The table that follows gives calculated values of maximum shift of a host atom and density of states near the Fermi level for 16 point defects in crystals that contain lanthanum. All calculations were run in the unnamed plane-wave code with PBEsol.

| crystal | crystal structure | defect | max. shift of a host atom (Å) | DOS within 0.4 eV of the Fermi level (states/eV per atom) |
|---|---|---|---|---|
| La3AlO | Pm-3m | Al-on-La antisite, cell of 40 atoms | 0.35 | 0.7 |
| LaRu2As2 | I4/mmm | La-on-Ru antisite, cell of 25 atoms | 0.34 | 0.5 |
| LaGa3Cu | I4mm | Ga-on-Cu antisite, cell of 25 atoms | 0.15 | 0.3 |
| LaInCu2 | Heusler | La vacancy, cell of 31 atoms | 0.77 | 0.5 |
| LaCu7O12 | Im-3 | La-on-Cu antisite (4-fold site), cell of 40 atoms | 0.38 | 0.4 |
| LaNdTe6 | – | Te vacancy (next to 2 Nd and 4 Te), sheet, cell of 31 atoms | 0.08 | 0.9 |
| La2CdPd2 | P4/mbm | Cd-on-Pd antisite, cell of 30 atoms | 0.15 | 0.7 |
| La6MgAl | P4/mmm | La vacancy (next to 2 Al, 8 La and 2 Mg), cell of 31 atoms | 0.31 | 1.3 |
| La2BiTe | I4_1/amd | Bi-on-Te antisite, cell of 32 atoms | 0.01 | 0.5 |
| LaIr3 | R-3m | La vacancy (20-fold site), cell of 35 atoms | 0.41 | 0.9 |
| LaIr3B2 | P6/mmm | B vacancy, cell of 35 atoms | 0.14 | 0.4 |
| LaS | rock salt | H interstitial, cell of 33 atoms | 0.15 | 0.5 |
| LaTiGe2 | Cmcm | Ti vacancy, cell of 31 atoms | 0.05 | 0.7 |
| LaIr3Ge2 | P6/mmm | Ir vacancy, cell of 35 atoms | 0.12 | 0.4 |
| LaSn3 | Cu3Au type | La vacancy, cell of 31 atoms | 0.14 | 0.5 |
| La2Al2I | P6_3/mmc | I vacancy, cell of 29 atoms | 0.05 | 0.6 |

No clear relation between density of states near the Fermi level and maximum shift of a host atom emerges from this table. Of the crystals listed, the La vacancy in LaInCu2 has the largest maximum shift of a host atom, at 0.77 Å, and the Bi-on-Te antisite in La2BiTe the smallest, at 0.01 Å.